**Results for crystals that contain oxygen: minimum direct gaps**

The table lists 11 crystals that contain oxygen with their minimum direct gaps. We calculated these values with rev-vdW-DF2, using CP2K 2026.2. Unlike the other columns, the mean atomic mass comes from the formula.

```
crystal             mean atomic mass (u)  minimum direct gap (eV)
BPO4 (I-4)                          17.6                     7.53
SiO2 (Fd-3m)                        20.0                     6.72
BaPb2C2O6F2 (R-3m)                  54.6                     4.19
ZrHfO4 (Pc)                         55.6                     4.10
HfO2 (P4_2/mnm)                     70.2                     3.96
RbNbO3 (Amm2)                       45.3                     3.09
Ba2YNbO6 (Fm-3m)                    55.2                     2.91
V2O5 (Cmcm)                         26.0                     2.26
Hf3TiO8 (Pmmm)                      59.3                     1.73
BaPbO2 (Pma2)                       94.1                     1.72
WBr2O2 (Pmma)                       75.1                     0.69
```

BPO4 has the largest minimum direct gap in the table, at 7.53 eV. WBr2O2 has the smallest, at 0.69 eV. In most cases, the crystals with a larger minimum direct gap have a lower mean atomic mass. An exception appears for ZrHfO4 and V2O5. Their minimum direct gaps are 4.10 eV and 2.26 eV, so the minimum direct gap of ZrHfO4 is larger. Their mean atomic masses are 55.6 u and 26.0 u, so the mean atomic mass of ZrHfO4 is higher. HfO2 and Ba2YNbO6 form one more exception. The larger minimum direct gap belongs to HfO2 (3.96 eV, compared with 2.91 eV for Ba2YNbO6). The mean atomic mass of HfO2, at 70.2 u, is higher than the 55.2 u found for Ba2YNbO6. The minimum direct gap barely separates Hf3TiO8 (1.73 eV) from BaPbO2 (1.72 eV). The mean atomic mass does, with 59.3 u against 94.1 u.